### Calculated volume per atom and density for crystals that contain zinc

For 12 crystals that contain zinc, the table gives volume per atom and density. Everything in it was computed with MACE-MPA-0 in MACE. The values for mean atomic mass follow from the formula alone and weren't calculated.

```
crystal       structure  volume per atom (Å³)  mean atomic mass (u)  density (g/cm³)
ZnCd4O5          I4/mmm                12.994                    60              7.6
Zn4As2Se          P-6m2                24.984                    70              4.7
V4Zn5            I4/mmm                13.934                    59              7.0
MgZn2TeSe2       Cmc2_1                26.930                    73              4.5
MnZn4S5            P3m1                20.554                    48              3.9
V4ZnPbC2          P-6m2                13.210                    63              7.9
Ti4ZnPbC2         P-6m2                14.782                    61              6.9
ZnPtO2             R-3m                11.884                    73             10.2
Mg3Zn5S8             Pm                21.325                    41              3.2
Mg2Zn3CdO6           R3                12.970                    38              4.8
ZnCu2GeSe2S2         C2                20.791                    61              4.9
Mg3Zn3P4          P-43m                19.927                    39              3.3
```

The volume per atom ranges from 11.884 Å³ for ZnPtO2 up to 26.930 Å³ for MgZn2TeSe2. Broadly, the crystals with a larger volume per atom are the ones with a lower density, though there are exceptions. It doesn't hold for Zn4As2Se and Mg3Zn3P4. With 24.984 Å³ against 19.927 Å³, Zn4As2Se has the larger volume per atom of the two, yet its density (4.7 g/cm³) is higher than that of Mg3Zn3P4 (3.3 g/cm³). Even though its atoms take up more room, Zn4As2Se comes out denser than Mg3Zn3P4. The reason is the mean atomic mass, 70 u for Zn4As2Se versus 39 u for Mg3Zn3P4. Since density is that mass divided by the volume per atom, the heavier atoms more than make up for the extra volume. For the 3 crystals that contain selenium, the mean volume per atom is 24.235 Å³. For all the others it is 15.731 Å³.